# Fermi velocity and density of states near the Fermi level of crystals of space group P2_1/m

This table gives calculated Fermi velocity and density of states near the Fermi level of 9 crystals of space group P2_1/m. The calculations were done with r2SCAN in VASP 6.6.1. The crystal structures had been relaxed with PBEsol before these calculations. Mean atomic masses are taken from the formulas, not from the calculations.

\begin{tabular}{lrrr}
\hline
crystal & mean Fermi velocity (×10⁵ m/s) & DOS within 0.2 eV of the Fermi level (states/eV per atom) & mean atomic mass (u) \\
\hline
WMo & 7.96 & 0.459 & 140 \\
NbW & 6.44 & 0.626 & 138 \\
TaW & 5.63 & 0.743 & 182 \\
FeCo & 4.69 & 0.570 & 57 \\
TaNb & 4.42 & 1.276 & 137 \\
TiW & 3.57 & 1.074 & 116 \\
ZrNb & 3.34 & 1.334 & 92 \\
NbV & 3.29 & 1.469 & 72 \\
HfNb & 3.09 & 1.242 & 136 \\
\hline
\end{tabular}

The highest density of states near the Fermi level belongs to NbV with 1.469 states/eV per atom, the lowest density of states near the Fermi level to WMo with 0.459 states/eV per atom. A higher density of states near the Fermi level tends to come with a lower Fermi velocity. The trend does not always hold. ZrNb has a higher density of states near the Fermi level than HfNb (1.334 states/eV per atom against 1.242 states/eV per atom), yet its Fermi velocity is higher: 3.34 ×10⁵ m/s compared with 3.09 ×10⁵ m/s.